Summary of density, formation energy and volume per atom for crystals that contain gold

Listed here are 14 crystals that contain gold with their density, formation energy and volume per atom, all calculated at the PET-OMAD-S level using UPET 0.3.1.

```
crystal            density (g/cm³)  formation energy (eV/atom)  volume per atom (Å³)
AgAuSn8 (C222)                 8.4                     -0.0583                24.814
AuSn2Sb2 (Aea2)                8.9                     -0.0132                25.371
In2AuSb2 (P2/c)                9.1                     -0.0525                24.577
AgAuS (Pnma)                   9.4                      0.0698                19.912
Mg4AgAu3 (Im-3m)               9.5                     -0.5112                17.306
InAuSn (Amm2)                  9.9                     -0.2020                23.996
Au3BiTe4 (C2/m)               10.4                     -0.0625                26.131
LiInCuAu (F-43m)              10.5                     -0.2826                15.168
Ag8Au (I4/mmm)                11.8                     -0.0167                16.628
Cu2Au (CdI2 type)             13.2                      0.0460                13.596
InAg3Au3Sn (P3m1)             13.2                     -0.0837                18.055
MgZnAu6 (P4/mmm)              16.0                     -0.2716                16.455
AgAuPt2 (C2/m)                18.3                     -0.0015                15.773
AuPt (Imma)                   20.5                      0.0554                15.886
```

AuPt has the highest density in the table (20.5 g/cm³), and AgAuSn8 the lowest density (8.4 g/cm³). On the whole, the density is lower where the volume per atom is larger. One exception is Au3BiTe4, whose volume per atom of 26.131 Å³ is larger than the 24.577 Å³ of In2AuSb2, whilst its density, 10.4 g/cm³, is higher than 9.1 g/cm³. Heavier atoms explain it: Au3BiTe4 averages 164 u per atom and In2AuSb2 only 134 u, so Au3BiTe4 is denser in spite of its larger volume per atom.